# Density and volume per atom of crystals of space group Pm

PET-MAD-S 1.6 calculations in UPET 0.3.1 supply the density and volume per atom for the 8 crystals of space group Pm of this table.

| crystal | density (g/cm³) | volume per atom (Å³) |
|---|---|---|
| Si3Ge3N8 | 4.3 | 11.3 |
| Ti3Si3N8 | 3.4 | 11.9 |
| Na8Tl2Br2Cl3F5 | 3.9 | 20.2 |
| Al4Ga4SbP7 | 3.5 | 21.3 |
| Si6GeSn | 3.4 | 22.1 |
| Mg4TeS3 | 2.7 | 25.1 |
| In4SbAs2N | 6.0 | 25.9 |
| CsSrBr2Cl | 3.4 | 40.5 |

At 40.5 Å³, the volume per atom of CsSrBr2Cl is the largest in the table. That of Si3Ge3N8, at 11.3 Å³, is the smallest. Sorting the table by density leaves the volume per atom without a clear pattern. To obtain the density in g/cm³, divide the mean atomic mass in u by the volume per atom in Å³ and multiply by 1.6605. The 3 crystals that contain silicon have a mean volume per atom of 15.1 Å³. The others average 26.6 Å³.